For 7 crystals of space group I4mm, the Drude plasma energy, formation energy and product of resistivity and mean free path listed in the table are results of calculations carried out with GPAW 26.7.0 at the PBEsol level.

```json
[
  {"crystal": "BaIn2AuGe", "Drude plasma energy (eV)": 4.290, "formation energy (eV/atom)": -0.5508, "resistivity × mean free path (×10⁻¹⁶ Ω m²)": 21.1},
  {"crystal": "SrNiGe3", "Drude plasma energy (eV)": 4.836, "formation energy (eV/atom)": -0.5276, "resistivity × mean free path (×10⁻¹⁶ Ω m²)": 15.6},
  {"crystal": "SrPdGe3", "Drude plasma energy (eV)": 5.168, "formation energy (eV/atom)": -0.6121, "resistivity × mean free path (×10⁻¹⁶ Ω m²)": 15.4},
  {"crystal": "BaGa3Cu", "Drude plasma energy (eV)": 5.386, "formation energy (eV/atom)": -0.3771, "resistivity × mean free path (×10⁻¹⁶ Ω m²)": 12.9},
  {"crystal": "AlCoCu", "Drude plasma energy (eV)": 4.404, "formation energy (eV/atom)": -0.2096, "resistivity × mean free path (×10⁻¹⁶ Ω m²)": 12.0},
  {"crystal": "NaRhGe3", "Drude plasma energy (eV)": 5.772, "formation energy (eV/atom)": -0.2320, "resistivity × mean free path (×10⁻¹⁶ Ω m²)": 11.2},
  {"crystal": "TaWMo", "Drude plasma energy (eV)": 6.967, "formation energy (eV/atom)": -0.1466, "resistivity × mean free path (×10⁻¹⁶ Ω m²)": 9.4}
]
```

SrPdGe3 has the lowest formation energy in the table, −0.6121 eV/atom, whereas that of TaWMo, −0.1466 eV/atom, is the highest. In most of these crystals a higher formation energy is matched by a smaller product of resistivity and mean free path, although this holds as a tendency rather than a rule. One pair that goes against it is BaIn2AuGe and SrPdGe3. Although BaIn2AuGe has the higher formation energy, −0.5508 eV/atom compared with −0.6121 eV/atom, its product of resistivity and mean free path of 21.1 ×10⁻¹⁶ Ω m² is larger than the 15.4 ×10⁻¹⁶ Ω m² of SrPdGe3. Those 4 crystals in the table that contain germanium show a mean formation energy of −0.4806 eV/atom, the rest one of −0.2444 eV/atom.